Results for crystals of space group C2/c: density, volume per atom and band gap

Below are calculated values of density, volume per atom and band gap for 15 crystals of space group C2/c. All calculations used PBE in VASP.

```
crystal	density (g/cm³)	volume per atom (Å³)	band gap (eV)
PtRu2	15.3	14.339	0.000
HfNbC2	10.4	11.845	0.000
KFeSe2	3.8	27.742	0.000
Al2Ni	4.6	13.466	0.000
HfTaWC3	14.2	11.314	0.000
SnO2	4.9	16.923	0.999
Cd2P3Cl	4.2	23.237	1.135
LiAuO2	7.2	13.588	1.174
ZnNiSi2O6	4.1	11.220	1.513
Na2PbO2	4.6	20.381	1.885
Si2GeO6	3.7	11.277	3.343
TiSi2O6	3.1	12.063	3.377
CdP2O6	3.7	13.553	3.914
MgP2O6	2.9	11.705	5.549
CaAlF5	2.8	13.611	7.142
```

The density and the band gap tend to move in opposite directions. Where the density is higher, the band gap is mostly smaller. One exception is LiAuO2 against KFeSe2: LiAuO2 has the higher density (7.2 g/cm³ against 3.8 g/cm³), yet its band gap is larger (1.174 eV against 0.000 eV).